Table of density and shear modulus for crystals that contain yttrium

PBE+D3(BJ) calculations in the unnamed plane-wave code give the density and shear modulus shown below for 7 crystals that contain yttrium.

```
crystal    structure  density (g/cm³)  shear modulus (GPa)
YBiS2O        P4/nmm             5.96                31.89
YIO           P4/nmm             5.51                25.15
LaY3I4O4        I4mm             5.64                24.03
Y2GeI2          C2/m             5.29                16.86
LaY3Ge2I4         Pm             5.34                15.93
LaYGeI2         P2/m             5.40                15.15
LuYCl6            C2             3.35                 5.83
```

The highest shear modulus belongs to YBiS2O (31.89 GPa), the lowest to LuYCl6 (5.83 GPa). Where the density is higher, the shear modulus is usually higher too. Compared with Y2GeI2, LaYGeI2 has a higher density (5.40 g/cm³, 5.29 g/cm³) and still a lower shear modulus (15.15 GPa, 16.86 GPa). Averaged over the 3 crystals that contain oxygen, the shear modulus is 27.02 GPa. For the rest it is 13.44 GPa.